# Mean nearest-neighbour distance, work function and surface energy of films with (100) faces

For 14 films with (100) faces, the mean nearest-neighbour distance, work function and surface energy were calculated with PBE using VASP, and the results are collected in the table below.

```
crystal         crystal structure    film  mean nearest-neighbour distance (Å)  work function (eV)  surface energy (J/m²)
CsRb(100)                  P4/mmm  17.4 Å                                 5.17               2.034                    0.1
AlSb(100)                   I-4m2  13.7 Å                                 2.80               4.103                    0.4
LaCuSbO(100)               P4/nmm   6.1 Å                                 2.42               2.385                    0.6
GaAu(100)                    Pnma   9.3 Å                                 2.63               4.286                    0.7
CaAg2P2(100)               I4/mmm   6.3 Å                                 2.56               3.850                    0.7
SrCoNiAs2(100)              I-4m2   8.1 Å                                 2.47               3.880                    0.7
SrAl4(100)                 I4/mmm   4.5 Å                                 2.83               3.725                    0.9
GaBP2(100)                  P-4m2   8.8 Å                                 2.11               4.768                    0.9
LaIr2As2(100)              P4/nmm   6.5 Å                                 2.60               3.874                    1.0
LiCu3(100)                 I4/mmm   5.5 Å                                 2.49               3.951                    1.1
Al2Cu(100)                 I4/mcm   6.1 Å                                 2.52               4.509                    1.3
ZrSiS(100)                 P4/nmm  12.4 Å                                 2.58               4.484                    1.6
GaRu2P(100)                  P2_1  14.3 Å                                 2.34               4.534                    1.9
FeNiPt(100)                  Imm2   4.0 Å                                 2.47               4.653                    2.1
```

The surface energy ranges from 0.1 J/m² for CsRb(100) to 2.1 J/m² for FeNiPt(100). Crystals with a higher surface energy tend to have a larger work function as well, although the trend is not perfect. SrAl4(100) and AlSb(100) go against this tendency. The surface energy is higher for SrAl4(100) (0.9 J/m²) than for AlSb(100) (0.4 J/m²), whereas the work function of SrAl4(100), 3.725 eV, is smaller than that of AlSb(100), 4.103 eV.